# Crystals that contain zirconium: calculated density, volume per atom and minimum direct gap

Listed below are the calculated density, volume per atom and minimum direct gap of 18 crystals that contain zirconium. The calculations were done with PBEsol in GPAW.

| crystal | density (g/cm³) | volume per atom (Å³) | minimum direct gap (eV) |
|---|---|---|---|
| SrZrO3 (P4mm) | 5.344 | 14.1 | 3.630 |
| Zr2SiGeO8 (I-4) | 5.630 | 10.1 | 4.215 |
| ZrTiPb2O6 (Fm-3m) | 8.271 | 13.0 | 2.384 |
| KCaZrTaO6 (F-43m) | 5.612 | 13.2 | 2.689 |
| Mg2ZrHfO6 (Fm-3m) | 5.138 | 13.4 | 0.806 |
| ZrH4 (Cmcm) | 3.284 | 9.6 | 1.413 |
| Zr3SiO8 (Cmmm) | 5.229 | 11.4 | 2.508 |
| LiZr2BiSe6 (Pmm2) | 5.101 | 28.4 | 0.851 |
| NaZr2BiO6 (R3) | 6.305 | 13.4 | 3.239 |
| Sr2ZrO4 (I4/mmm) | 5.156 | 15.2 | 3.268 |
| ZrSi7C8 (P3m1) | 3.612 | 11.0 | 0.997 |
| SrZrSeO2 (P4/mmm) | 5.187 | 18.6 | 2.216 |
| ZrHf2TiSe8 (I-4) | 6.823 | 22.9 | 0.212 |
| ZrSnPb2O6 (Fm-3m) | 8.692 | 13.8 | 2.449 |
| La4Zr3O12 (R-3) | 6.621 | 13.5 | 3.968 |
| Zr2SN2 (P-3m1) | 5.686 | 14.2 | 1.550 |
| Y2ZrPbO6 (R32) | 6.501 | 14.6 | 1.903 |
| ZrSn3O8 (I-42m) | 7.026 | 11.3 | 2.044 |

Of all entries, Zr2SiGeO8 shows the largest minimum direct gap, at 4.215 eV, while ZrHf2TiSe8 shows the smallest minimum direct gap, at 0.212 eV. The minimum direct gap does not follow the density in any obvious way here.